Crystals of space group I-4: minimum optical phonon frequency and elastic constant C12

This entry recorded the minimum optical phonon frequency and elastic constant C12 of 11 crystals of space group I-4. All values were calculated at the PBEsol level with VASP 6.6.1.

```json
[
  {"crystal": "Al2HgS4", "min. optical phonon at Γ (cm⁻¹)": 65.66, "C12 (GPa)": 27.44},
  {"crystal": "Ga4InN5", "min. optical phonon at Γ (cm⁻¹)": 156.00, "C12 (GPa)": 110.41},
  {"crystal": "GaCuHg2Te4", "min. optical phonon at Γ (cm⁻¹)": 28.94, "C12 (GPa)": 40.66},
  {"crystal": "GaNO4", "min. optical phonon at Γ (cm⁻¹)": 159.63, "C12 (GPa)": 19.26},
  {"crystal": "AlSbO4", "min. optical phonon at Γ (cm⁻¹)": 121.60, "C12 (GPa)": -6.58},
  {"crystal": "GeCS4", "min. optical phonon at Γ (cm⁻¹)": 112.27, "C12 (GPa)": 2.53},
  {"crystal": "MgSO4", "min. optical phonon at Γ (cm⁻¹)": 81.24, "C12 (GPa)": -5.98},
  {"crystal": "ZnSO4", "min. optical phonon at Γ (cm⁻¹)": 99.99, "C12 (GPa)": 2.05},
  {"crystal": "Na2CuPS4", "min. optical phonon at Γ (cm⁻¹)": 56.14, "C12 (GPa)": 30.84},
  {"crystal": "Si9C", "min. optical phonon at Γ (cm⁻¹)": 179.47, "C12 (GPa)": 60.34},
  {"crystal": "Cd5Te4Se", "min. optical phonon at Γ (cm⁻¹)": 40.10, "C12 (GPa)": 33.61}
]
```

Between the elastic constant C12 and the minimum optical phonon frequency, the table revealed no consistent tendency. Taken separately, the 4 crystals that contain oxygen averaged 2.19 GPa in elastic constant C12, while the others averaged 43.69 GPa.